### Point defects in crystals that contain tantalum and their calculated change in volume per atom, density of states near the Fermi level and distance to the site's neighbours

The following table reports calculated values of the change in volume per atom, density of states near the Fermi level and distance to the site's neighbours for 11 point defects in crystals that contain tantalum, obtained at the PBEsol level in the unnamed plane-wave code.

```
crystal     crystal structure                      defect  change in volume (%)  DOS within 0.4 eV of the Fermi level (states/eV per atom)  mean distance to neighbours (Å)
TaCo3              Cu3Au type                       25% W                  -0.9                                                      0.972                            2.509
Ta2RuW                 P4/mmm  Mo-doped, cell of 32 atoms                  -0.3                                                      0.568                            2.738
Ta2W2Si7Ge                 Cm  As-doped, cell of 48 atoms                   0.0                                                      0.237                            2.676
TaNb4N5                 P-6m2                        5% C                   0.2                                                      0.214                            2.214
Ta2NbN3                 P-62c  Hf-doped, cell of 36 atoms                   0.5                                                      0.098                            2.196
Ta2Ni                  I4/mcm  Zn-doped, cell of 24 atoms                   0.8                                                      0.907                            2.613
TiTaC2                   R-3m  Zr-doped, cell of 32 atoms                   0.9                                                      0.274                            2.252
Ta3B4                    Immm   F-doped, cell of 35 atoms                   1.3                                                      0.266                            2.156
Ta                        bcc                     6.25% Y                   2.6                                                      1.329                            2.950
HfTaNb4N6                Amm2   P-doped, cell of 24 atoms                   4.3                                                      0.304                            2.359
Ta3Nb2N5                 Amm2                       10% S                   4.4                                                      0.142                            2.332
```

In most of these crystals a higher density of states near the Fermi level is matched by a larger distance to the site's neighbours, although this holds as a tendency rather than a rule. A counterexample is provided by F-doped Ta3B4, whose density of states near the Fermi level is higher than that of Ta3Nb2N5 with 10% S (0.266 states/eV per atom against 0.142 states/eV per atom) while its distance to the site's neighbours is smaller (2.156 Å against 2.332 Å). Another case runs against the tendency. Although the density of states near the Fermi level of P-doped HfTaNb4N6 (0.304 states/eV per atom) is higher than that of As-doped Ta2W2Si7Ge (0.237 states/eV per atom), its distance to the site's neighbours, at 2.359 Å, is smaller than the 2.676 Å found for As-doped Ta2W2Si7Ge. Averaged over the 4 crystals that contain niobium, the density of states near the Fermi level is 0.190 states/eV per atom, while the other crystals average 0.650 states/eV per atom. The density of states near the Fermi level spans the range from 0.098 states/eV per atom for Hf-doped Ta2NbN3 to 1.329 states/eV per atom for Ta with 6.25% Y.